## Computed maximum atomic spin moment and density of states near the Fermi level for films with (001) faces

We calculated the maximum atomic spin moment and density of states near the Fermi level of 11 films with (001) faces with LDA (VWN), using FLEUR, and collected the results in the table below. Before the calculations, each structure was relaxed with PBEsol.

```
crystal         crystal structure                     film  max. spin moment of an atom (μB)  DOS within 0.2 eV of the Fermi level (states/eV per atom)
MnS(001)                rock salt                    9.9 Å                               3.8                                                        0.8
Ti3Au4Hg2(001)                  –  13 Å, Hg at the surface                               0.3                                                        0.9
FeNi(001)                       –   8 Å, Fe at the surface                               2.8                                                        1.0
Ti3Au4Pd2(001)                  –  13 Å, Pd at the surface                               0.0                                                        1.0
TiAu2(001)                      –  13 Å, Au at the surface                               0.0                                                        1.1
MnFeNi2(001)                    –   9 Å, Mn at the surface                               3.1                                                        1.2
Co(001)                         –  14 Å, Co at the surface                               1.8                                                        1.2
Co3Ni(001)                      –  14 Å, Ni at the surface                               1.6                                                        1.3
Ti3Ag2Au4(001)                  –  13 Å, Ag at the surface                               0.0                                                        1.3
Co3NiPd(001)                    –   8 Å, Ni at the surface                               1.8                                                        1.4
Co3Rh(001)                      –  14 Å, Rh at the surface                               1.6                                                        1.5
```

The range of density of states near the Fermi level runs from 0.8 states/eV per atom for MnS(001) up to 1.5 states/eV per atom for Co3Rh(001). The density of states near the Fermi level and the maximum atomic spin moment show no clear relation in this table. The mean density of states near the Fermi level is 1.4 states/eV per atom among the 4 crystals that contain cobalt and 1.0 states/eV per atom among the others.